Table of density, band gap and volume per atom for crystals of three elements

This table lists the density, band gap and volume per atom of 17 crystals of three elements, which I calculated with r2SCAN+D4 in the unnamed code. The mean atomic mass is not a result of the calculations. It follows directly from each formula.

| crystal | structure | density (g/cm³) | mean atomic mass (u) | band gap (eV) | volume per atom (Å³) |
|---|---|---|---|---|---|
| Na3InO2 | Pmmm | 3.537 | 35.96 | 0.000 | 16.885 |
| CsSe2O6 | Fd-3m | 5.497 | 42.98 | 0.000 | 12.984 |
| Hg2AsI | R3m | 7.383 | 150.75 | 0.000 | 33.908 |
| Bi2TeO2 | I4/mmm | 9.549 | 115.51 | 0.168 | 20.087 |
| ZnHgSe2 | Pna2_1 | 6.883 | 105.98 | 0.542 | 25.567 |
| Bi4Se3S3 | P2/m | 6.957 | 116.90 | 0.844 | 27.904 |
| GaInSe2 | P6_3mc | 5.225 | 85.62 | 0.956 | 27.211 |
| Ga2BP3 | Imm2 | 3.990 | 40.53 | 1.028 | 16.869 |
| GaAlAs2 | P3m1 | 4.533 | 61.64 | 1.265 | 22.578 |
| Li4PH | I4_1/a | 1.165 | 9.96 | 1.567 | 14.198 |
| Mg2Cd3Se5 | I-4m2 | 4.717 | 78.07 | 1.829 | 27.483 |
| AlInSe2 | Cm | 4.621 | 74.94 | 1.829 | 26.930 |
| NaInS2 | R-3m | 4.047 | 50.48 | 2.319 | 20.713 |
| H3SeC4 | P2_1/c | 2.218 | 16.25 | 2.510 | 12.171 |
| SrCa2O3 | Immm | 3.806 | 35.96 | 3.406 | 15.692 |
| MgBe2N2 | P-3m1 | 3.115 | 14.07 | 4.821 | 7.499 |
| RbAsF6 | R-3 | 3.869 | 34.30 | 6.687 | 14.718 |

The volume per atom ranges from 7.499 Å³ for MgBe2N2 up to 33.908 Å³ for Hg2AsI. Crystals with a larger volume per atom mostly have a higher mean atomic mass as well. AlInSe2 has a larger volume per atom than Bi2TeO2 (26.930 Å³ against 20.087 Å³), yet its mean atomic mass is lower (74.94 u against 115.51 u).